Calculations with PET-OMAD-S in UPET yield the longitudinal speed of sound and volume per atom of 13 crystals of space group Cm that contain nitrogen, which the table collects. The column of mean atomic mass follows from the chemical formula and was not calculated.

| crystal | mean atomic mass (u) | longitudinal speed of sound (km/s) | volume per atom (Å³) |
|---|---|---|---|
| In4As2PN | 82 | 4.268 | 23.92 |
| Ga2In4As3N3 | 72 | 4.494 | 19.51 |
| Al3In2Sb2N3 | 60 | 5.021 | 18.36 |
| YAl2In3N6 | 48 | 6.200 | 13.97 |
| ScAl2In3N6 | 44 | 6.544 | 13.50 |
| Y2ScInN4 | 49 | 6.895 | 13.10 |
| YGa4InN6 | 47 | 6.254 | 12.98 |
| Y2Sc3InN6 | 43 | 7.646 | 12.46 |
| Zr5HfC3N3 | 59 | 7.324 | 12.18 |
| YSc3GaInN6 | 41 | 7.226 | 11.70 |
| MgZrAl4N6 | 26 | 8.750 | 11.50 |
| Zr2TaNbN4 | 64 | 6.945 | 11.03 |
| Sc2Al3GaN6 | 27 | 9.442 | 9.55 |

No crystal here exceeds Sc2Al3GaN6 in longitudinal speed of sound, and none falls below In4As2PN. The volume per atom and the longitudinal speed of sound mostly move in opposite directions: crystals with a larger volume per atom usually show a lower longitudinal speed of sound. Y2Sc3InN6 and Zr2TaNbN4 depart from this pattern. The volume per atom is larger for Y2Sc3InN6 (12.46 Å³) than for Zr2TaNbN4 (11.03 Å³), yet the longitudinal speed of sound of Y2Sc3InN6, at 7.646 km/s, is higher than the 6.945 km/s found for Zr2TaNbN4. Among the crystals, 9 contain indium. Their longitudinal speeds of sound average 6.061 km/s, those of the others 8.115 km/s.